### A table of crystals of space group R3m that contain tellurium with their volume per atom, band gap, formation energy and density

Here are 10 crystals of space group R3m that contain tellurium together with their volume per atom, band gap, formation energy and density. These values are calculated, not measured: the method is PBEsol, and the program is Quantum ESPRESSO.

```
crystal      volume per atom (Å³)  band gap (eV)  formation energy (eV/atom)  density (g/cm³)
Hg5Te4Se                     33.6          0.000                      -0.126              7.9
Hg5TeSeS3                    27.9          0.000                      -0.146              7.8
Cd2SnPb2Te5                  30.1          0.000                      -0.305              7.7
ZnHg6Te6Se                   33.0          0.000                      -0.151              7.6
ZnHg4Te5                     33.4          0.000                      -0.162              7.5
Cd5Te4Se                     33.1          0.331                      -0.394              5.8
Zn5Te4Se                     26.8          0.686                      -0.429              5.7
MnCdTe2                      32.4          0.181                      -0.126              5.4
Ba4GeTe4Se                   37.3          0.754                      -1.408              5.4
SrMgTeSe                     27.6          1.808                      -1.417              4.8
```

The highest density in the table belongs to Hg5Te4Se (7.9 g/cm³). The lowest belongs to SrMgTeSe (4.8 g/cm³). In most rows, the band gap is smaller when the density is higher. This is a tendency rather than a strict rule. Compare Zn5Te4Se and MnCdTe2. Zn5Te4Se has the higher density, 5.7 g/cm³ against 5.4 g/cm³. But its band gap, 0.686 eV, is larger than the 0.181 eV of MnCdTe2. The 4 crystals that contain mercury have a mean density of 7.7 g/cm³. For the others, the mean is 5.8 g/cm³. The series Zn5Te4Se 5.7 g/cm³, Cd5Te4Se 5.8 g/cm³, Hg5Te4Se 7.9 g/cm³ changes only one element, moving down a group, and the density increases every time.